9 crystals of three elements with their density and volume per atom, calculated with PET-OMat-S in UPET 0.3.1. Unlike the other columns, mean atomic mass follows directly from the formula.

| crystal | structure | density (g/cm³) | mean atomic mass (u) | volume per atom (Å³) |
|---|---|---|---|---|
| CrSnO4 | Cmmm | 5.77 | 39 | 11.3 |
| ScAl3N4 | Cm | 3.26 | 23 | 11.6 |
| DyNi2Si2 | I4/mmm | 7.49 | 67 | 14.9 |
| InSnO4 | I-4m2 | 5.46 | 50 | 15.1 |
| MgFePd | Imma | 6.49 | 62 | 15.9 |
| Hf4PtSi3 | Pm | 11.52 | 124 | 17.9 |
| MnCrSb2 | P-3m1 | 7.10 | 88 | 20.5 |
| Mg3Cd3P4 | P-42m | 3.84 | 53 | 23.1 |
| Au2Ge2Te5 | P-3m1 | 8.33 | 131 | 26.1 |

Crystals with a higher density mostly have a higher mean atomic mass. An exception is CrSnO4: its density is higher than that of Mg3Cd3P4 (5.77 g/cm³ against 3.84 g/cm³), yet its mean atomic mass is lower (39 u against 53 u). The volume per atom explains the lower density of Mg3Cd3P4 relative to CrSnO4: 23.1 Å³ versus 11.3 Å³, enough to outweigh its heavier atoms. Of all entries, Hf4PtSi3 has the highest density and ScAl3N4 the lowest density, with 11.52 g/cm³ and 3.26 g/cm³.